Calculated work function and density of states near the Fermi level for films with (11-20) faces that contain carbon

For 17 films with (11-20) faces that contain carbon, I calculated the work function and density of states near the Fermi level with LDA in VASP, and the results are in the table below. Before these calculations, I relaxed the structures with r2SCAN.

| crystal | crystal structure | film | work function (eV) | DOS within 0.2 eV of the Fermi level (states/eV per atom) |
|---|---|---|---|---|
| TiMoC2(11-20) | R-3m | 9.1 Å | 4.3 | 0.455 |
| LiMoC2(11-20) | R-3m | 6.1 Å | 4.9 | 0.256 |
| ZrTa2C3(11-20) | P-3m1 | 9.6 Å | 4.0 | 0.360 |
| TiNbC2(11-20) | R-3m | 9.3 Å | 4.2 | 0.381 |
| Si3Ge2C(11-20) | P3m1 | 5.5 Å | 5.1 | 0.399 |
| TaSi2C3(11-20) | P3m1 | 8.5 Å | 4.6 | 0.358 |
| Nb2PC(11-20) | P6_3/mmc | 8.2 Å | 4.4 | 0.648 |
| NbVC(11-20) | P3m1 | 7.5 Å | 3.7 | 0.784 |
| MoSiC2(11-20) | P3m1 | 6.2 Å | 4.9 | 0.340 |
| Ge5C(11-20) | P3m1 | 5.7 Å | 4.9 | 0.374 |
| HfWC(11-20) | P3m1 | 7.7 Å | 3.8 | 0.711 |
| Y2C(11-20) | R-3m | 7.1 Å | 2.9 | 0.929 |
| Si3Ge3Sn2C2(11-20) | R3m | 7.5 Å | 4.7 | 0.281 |
| Si3Ge4C(11-20) | P3m1 | 5.6 Å | 4.9 | 0.250 |
| Si4C(11-20) | R3m | 7.0 Å | 5.1 | 0.173 |
| NbWCN(11-20) | P3m1 | 8.7 Å | 4.6 | 0.518 |
| Zr2CN(11-20) | R-3m | 9.8 Å | 3.4 | 0.425 |

Broadly speaking, a crystal with a larger work function has a lower density of states near the Fermi level, but the pattern is not strict. Compare Si3Ge2C(11-20) with Si3Ge3Sn2C2(11-20). The work function of Si3Ge2C(11-20) is larger (5.1 eV against 4.7 eV), and still its density of states near the Fermi level of 0.399 states/eV per atom is higher than that of Si3Ge3Sn2C2(11-20), which is 0.281 states/eV per atom. The 6 crystals that contain silicon have a mean work function of 4.9 eV, and the others one of 4.1 eV.